# Results for crystals of space group Pm that contain arsenic, density and mean nearest-neighbour distance

With GFN1-xTB in tblite 0.8.0, the density and mean nearest-neighbour distance were calculated for 17 crystals of space group Pm that contain arsenic. The results are listed in the table. Unlike the other columns, the mean atomic mass is taken from the formula. No calculation is needed for it.

```
crystal        density (g/cm³)  mean atomic mass (u)  mean nearest-neighbour distance (Å)
Ga4SbAs3                   5.1                    78                               2.5149
Ga7SbAs8                   5.1                    76                               2.4958
Al2Ga2BiAs3                4.9                    78                               2.5250
Al2Ga3InAs6                4.9                    69                               2.4421
AlGa3As3N                  4.9                    59                               2.2453
In10SbAsP8                 4.8                    80                               2.5895
Ga8Sb2As3P3                4.7                    70                               2.4778
Al5Ga2InAs6N2              4.7                    54                               2.2093
Al3Ga3As5N                 4.6                    57                               2.2916
GaAlAs2                    4.5                    62                               2.4367
B2AsP                      4.2                    32                               1.9985
Ga10SbAsP8                 4.1                    57                               2.4471
Al2In2AsP3                 3.9                    56                               2.4592
Al5GaAs5P                  3.9                    51                               2.4051
Al2Ga2AsP2N                3.6                    43                               2.2161
Al2Ga2AsP3                 3.4                    45                               2.4111
Al10SbAsP8                 2.7                    36                               2.3942
```

- A tendency is seen between mean atomic mass and mean nearest-neighbour distance. Where the mean atomic mass is higher, the mean nearest-neighbour distance is mostly larger too.
- Against this tendency, the mean nearest-neighbour distance of AlGa3As3N (2.2453 Å) is smaller than that of Al2Ga2AsP3 (2.4111 Å), although AlGa3As3N has a higher mean atomic mass (59 u against 45 u).
- At the top of the range in mean nearest-neighbour distance stands In10SbAsP8, with 2.5895 Å. At the bottom stands B2AsP, with 1.9985 Å.
- Consider Al10SbAsP8 2.3942 Å, Ga10SbAsP8 2.4471 Å, In10SbAsP8 2.5895 Å. One element is replaced by the next one down its group. The mean nearest-neighbour distance rises every time.